Table of density and volume per atom for crystals that contain tellurium

Calculated values, PBEsol+SOC in VASP: density and volume per atom for 7 crystals that contain tellurium, one row per crystal. I took the mean atomic mass from the formula, not from the calculations.

```
crystal    structure  mean atomic mass (u)  density (g/cm³)  volume per atom (Å³)
HfTeSe          P3m1                   128             7.96                  26.8
SnTe       rock salt                   123             6.58                  31.1
MgTe        wurtzite                    76             3.78                  33.4
CdTe     zinc blende                   120             5.82                  34.3
HgTe     zinc blende                   164             7.90                  34.5
SrTe       rock salt                   108             4.94                  36.2
BaTe       rock salt                   132             5.18                  42.5
```

HfTeSe has the highest density in the table (7.96 g/cm³), and MgTe has the lowest density (3.78 g/cm³). The mean atomic mass and the density tend to rise together in this table, although a few rows break the pattern. BaTe and SnTe do not fit the trend: mean atomic mass 132 u against 123 u, yet density 5.18 g/cm³ against 6.58 g/cm³, so the density of BaTe is lower. BaTe is the less dense of the two even though its atoms are heavier. The reason is that they take up more room, 42.5 Å³ per atom against 31.1 Å³ for SnTe.